Volume per atom and density of crystals that contain tellurium

I run PBE+D3(BJ) calculations in CP2K 2026.2 for 11 crystals that contain tellurium, and the table shows the resulting volume per atom and density.

| crystal | structure | volume per atom (Å³) | density (g/cm³) |
|---|---|---|---|
| Bi2TeO2 | I4/mmm | 20.43 | 9.387 |
| ZnHgTeS | P3m1 | 26.91 | 6.565 |
| K8Te3Se | Pm-3m | 42.15 | 2.543 |
| Cu6TeSe3S2 | P3m1 | 19.24 | 5.827 |
| HgZnTe2 | R3m | 31.94 | 6.775 |
| Ba2CuTe3 | P-6 | 47.48 | 4.203 |
| Sb2Te3 | C2/c | 30.66 | 6.784 |
| Zn3CdTeSe3 | Pmm2 | 25.72 | 5.432 |
| BaMgCdTeO6 | F-43m | 13.05 | 6.330 |
| Sb2Te3 | Immm | 31.14 | 6.680 |
| LaTe3 | Cmcm | 31.70 | 6.832 |

K8Te3Se has the lowest density, 2.543 g/cm³, and Bi2TeO2 the highest, 9.387 g/cm³. Here the volume per atom and the density seem unrelated, at least in any way the table makes clear. The density follows from the mean atomic mass over the volume per atom. In u and Å³, a factor of 1.6605 converts the result to g/cm³.